### Calculated substitution energy, change in volume per atom, maximum atomic spin moment and gap between filled and empty levels for sulfur-doped crystals

For 7 sulfur-doped crystals, the substitution energy, change in volume per atom, maximum atomic spin moment and gap between filled and empty levels were calculated with PBE+D3(BJ) in VASP and are given in the table.

| crystal | crystal structure | defect | substitution energy (eV) | change in volume (%) | max. spin moment of an atom (μB) | gap between filled and empty levels (eV) |
|---|---|---|---|---|---|---|
| SnPb2I4Br2 | P3m1 | S-doped, cell of 36 atoms | 2.2 | −1.52 | 0.22 | 0.0 |
| CdI2 | P6_3mc | S-doped, cell of 24 atoms | 1.9 | −2.32 | 0.26 | 0.0 |
| SbOF | Pnma | S-doped, cell of 24 atoms | 4.3 | 3.60 | 0.35 | 0.2 |
| MgCdI2Br2 | Pmm2 | S-doped, cell of 24 atoms | 1.9 | −2.25 | 0.44 | 0.0 |
| CdHgI2Br2 | P-4m2 | S-doped, cell of 24 atoms | 2.0 | −2.41 | 0.44 | 0.0 |
| CdHgBr4 | P-4m2 | S-doped, +0.75% biaxial strain in the (001) plane, cell of 24 atoms | 1.9 | −1.97 | 0.45 | 0.2 |
| HfCl4 | P2/c | S-doped, cell of 30 atoms | 2.6 | −0.34 | 0.47 | 0.9 |

Crystals with a larger change in volume per atom tend to have a higher substitution energy as well. This does not hold for S-doped MgCdI2Br2 and S-doped CdHgI2Br2. The change in volume per atom of S-doped MgCdI2Br2 is larger, −2.25 % against −2.41 %, while its substitution energy is lower, 1.9 eV against 2.0 eV. S-doped SbOF has the largest change in volume per atom of the table, 3.60 %, and S-doped CdHgI2Br2 the smallest, −2.41 %. Defect energies are given for neutral defects, with atoms exchanged with the pure elements.